The following table gives calculated values of bulk modulus and maximum zone-centre phonon frequency without LO shift for 8 crystals of space group Pmmm. All calculations used SevenNet-l3i5 and were run in SevenNet. Calculations of this kind do not show whether all of these crystals can be made. Some of them exist only on paper.

| crystal | bulk modulus (GPa) | max. phonon at Γ, no LO shift (cm⁻¹) |
|---|---|---|
| Fe2CoPt | 247.7 | 301.8 |
| HfSiGe2O8 | 221.4 | 881.4 |
| Ni3Pd3Si2 | 190.1 | 272.5 |
| ZrSi2PbO8 | 175.5 | 830.0 |
| KNaNbVO6 | 175.0 | 820.7 |
| FeCoNiPd | 162.6 | 249.3 |
| MnFeNiPt | 156.6 | 229.7 |
| GaCuAgPt | 143.9 | 191.5 |

In general, the higher the bulk modulus, the higher the maximum zone-centre phonon frequency without LO shift, although the trend is not strict. The trend does not hold for every pair. Fe2CoPt has the higher bulk modulus (247.7 GPa against 175.5 GPa), yet its maximum zone-centre phonon frequency without LO shift is lower than that of ZrSi2PbO8 (301.8 cm⁻¹ against 830.0 cm⁻¹). For the 3 entries that contain oxygen, the maximum zone-centre phonon frequency without LO shift averages 844.0 cm⁻¹. For all other entries it averages 249.0 cm⁻¹. The highest maximum zone-centre phonon frequency without LO shift in the table belongs to HfSiGe2O8, with 881.4 cm⁻¹. The lowest belongs to GaCuAgPt, with 191.5 cm⁻¹.